The table below lists the mean nearest-neighbour distance and Debye temperature of 19 elemental crystals, as calculated with LDA in VASP.

| crystal | structure | mean nearest-neighbour distance (Å) | elastic Debye temperature (K) |
|---|---|---|---|
| Si | diamond | 2.344 | 630.2 |
| Ge | I4/mmm | 2.425 | 314.5 |
| S | P3_221 | 2.081 | 253.2 |
| Sc | fcc | 3.162 | 340.2 |
| Se | P3_121 | 2.451 | 243.7 |
| Se | P3_221 | 2.452 | 245.0 |
| Fe | fcc | 2.388 | 704.8 |
| Pb | hcp | 3.410 | 118.7 |
| Tc | fcc | 2.696 | 498.7 |
| Mg | fcc | 3.136 | 347.1 |
| Si | I4/mmm | 2.330 | 543.9 |
| Mn | fcc | 2.426 | 621.9 |
| C | diamond | 1.532 | 2247.8 |
| C | I4/mmm | 1.509 | 2040.7 |
| Ge | Pm-3m | 2.657 | 261.1 |
| Pb | fcc | 3.456 | 116.6 |
| Mo | bcc | 2.698 | 464.4 |
| Ge | diamond | 2.449 | 357.4 |
| Y | hcp | 3.424 | 242.4 |

The mean nearest-neighbour distance ranges from 1.509 Å for C (I4/mmm) to 3.456 Å for Pb (fcc). A tendency can be seen for the Debye temperature to be lower in those crystals whose mean nearest-neighbour distance is larger.

The tendency does not hold for Tc and S. With a mean nearest-neighbour distance of 2.696 Å, Tc exceeds S (2.081 Å) in this respect, but its Debye temperature of 498.7 K is higher than that of S, which is 253.2 K. A further exception is Sc, whose mean nearest-neighbour distance is larger than that of Se (P3_121) (3.162 Å against 2.451 Å), yet whose Debye temperature, at 340.2 K, is higher than the 243.7 K found for Se (P3_121).